**Worked example on crystals that contain gallium: density and elastic constant C44**

For this exercise, the density and elastic constant C44 of 8 crystals that contain gallium were calculated with PET-MAD-S 1.6+D3(BJ), using UPET, and collected in the table below.

```
crystal     structure  density (g/cm³)  C44 (GPa)
GaIn4N5           R3m             6.81         48
GaInAg2Se4        I-4             5.74         16
GaAgSe2         I-42d             5.71         19
GaIn5Sb6        P-4m2             5.70         31
GaIn3TeSe3       P3m1             5.49          9
AlGa4InAs6       P3m1             5.15         30
Ga8Se7S          P3m1             4.95         10
AlGaInP3         P3m1             3.87         36
```

Sorting the crystals by density left their elastic constant C44 values in no recognisable order. Averaged over the 4 crystals that contain selenium, the elastic constant C44 was 14 GPa. The remaining crystals averaged 36 GPa. In this set, the elastic constant C44 ranged from 9 GPa for GaIn3TeSe3 to 48 GPa for GaIn4N5.